Calculated minimum direct gaps for crystals of space group P2/c

This entry gives minimum direct gaps for 6 crystals of space group P2/c. The values come from LDA calculations in GPAW 26.7.0. Relaxation of the structures was done earlier, with r2SCAN+D3(BJ). Unlike the other columns, the mean atomic mass is derived from the formula.

```
crystal  minimum direct gap (eV)  mean atomic mass (u)
ZrI4                        1.80                   120
ZrBr4                       2.66                    82
Hg2SO4                      2.66                    71
ZrCl4                       3.39                    47
TeH8C13                     2.16                    13
H8C13S                      2.40                     9
```

Mean atomic mass says little about minimum direct gap in this set. No clear pattern shows. The largest minimum direct gap is that of ZrCl4, at 3.39 eV. The smallest minimum direct gap is that of ZrI4, at 1.80 eV. Down one group: ZrCl4 3.39 eV, ZrBr4 2.66 eV, ZrI4 1.80 eV. The minimum direct gap falls at each step.